# Crystals of three elements: volume per atom, bulk modulus, band gap and density

This table gives the volume per atom, bulk modulus, band gap and density of 9 crystals of three elements. The values come from SOGGA11 calculations run in VASP.

| crystal | structure | volume per atom (Å³) | bulk modulus (GPa) | band gap (eV) | density (g/cm³) |
|---|---|---|---|---|---|
| Ca2AuP | Heusler | 23.89 | 47.3 | 0.4 | 5.4 |
| B3PN2 | Imm2 | 7.53 | 283.7 | 0.3 | 3.4 |
| RuSbO3 | R3c | 11.20 | 168.6 | 0.0 | 8.0 |
| Sr2AuP | Heusler | 28.17 | 37.4 | 0.6 | 5.9 |
| Co2SiGe3 | Pn-3m | 14.93 | 125.2 | 0.0 | 6.7 |
| ZnSnAs2 | I-42d | 25.48 | 61.6 | 0.2 | 5.4 |
| V2SnC | P6_3/mmc | 14.21 | 131.0 | 0.0 | 6.8 |
| Co2Si3Ge | Pn-3m | 13.71 | 133.8 | 0.0 | 5.5 |
| ScInN2 | P4/nmm | 12.12 | 197.3 | 0.7 | 6.4 |

The bulk modulus ranges from 37.4 GPa for Sr2AuP to 283.7 GPa for B3PN2. The volume per atom and the bulk modulus tend to move in opposite directions. Where the volume per atom is larger, the bulk modulus is mostly lower. Against the trend, the bulk modulus of ZnSnAs2 is higher than that of Ca2AuP, at 61.6 GPa against 47.3 GPa. This holds although the volume per atom of ZnSnAs2 is larger, at 25.48 Å³ against 23.89 Å³.